For 6 crystals of two elements, the table gives the volume per atom and c-axis product of resistivity and mean free path as calculated with PBE. The calculations were run in VASP 6.6.1.

```
crystal  structure  volume per atom (Å³)  c-axis product of resistivity and mean free path (×10⁻¹⁶ Ω m²)
CuPt        P4/nmm                  13.8                                                            13.6
LiPt       WC type                  13.9                                                            32.1
PtRu2    CdI2 type                  14.4                                                             8.3
MnPd     NiAs type                  15.3                                                             7.4
Ga3Pt2       P-3m1                  17.0                                                            27.4
Hf2Cd       I4/mmm                  21.9                                                            23.2
```

The largest volume per atom in the table belongs to Hf2Cd (21.9 Å³), and the smallest to CuPt (13.8 Å³). Knowing the c-axis product of resistivity and mean free path of a crystal in this set says little about its volume per atom.